## Films with (101) faces: band gap, ionisation energy and electron affinity

What follows is a table of 6 films with (101) faces. The band gap, ionisation energy and electron affinity in it were calculated at the HISS level with the unnamed plane-wave code. The crystal structures were relaxed beforehand with HSE06, not with the method used for these values.

\begin{tabular}{lrrrrr}
\hline
crystal & crystal structure & film & band gap (eV) & ionisation energy (eV) & electron affinity (eV) \\
\hline
SrB2C2(101) & I4/mcm & 8.9 Å & 1.42 & 4.18 & 2.8 \\
ScVO4(101) & I4\_1/a & 13.2 Å & 4.93 & 8.20 & 3.3 \\
CaMoO4(101) & I4\_1/a & 4.7 Å & 6.85 & 8.97 & 2.1 \\
CaWO4(101) & I4\_1/a & 4.7 Å & 7.41 & 9.01 & 1.6 \\
BeO(101) & P4\_2/mnm & 4.6 Å & 7.79 & 9.04 & 1.3 \\
GeO2(101) & P4\_12\_12 & 4.1 Å & 6.54 & 10.30 & 3.8 \\
\hline
\end{tabular}

The electron affinity ranges from 1.3 eV for BeO(101) up to 3.8 eV for GeO2(101). There is a general tendency for the band gap to be smaller when the electron affinity is larger, but it is a tendency, not a strict rule. GeO2(101) and SrB2C2(101) go against the trend. The electron affinity is larger for GeO2(101) (3.8 eV versus 2.8 eV), but the band gap of GeO2(101) (6.54 eV) is larger than that of SrB2C2(101) (1.42 eV).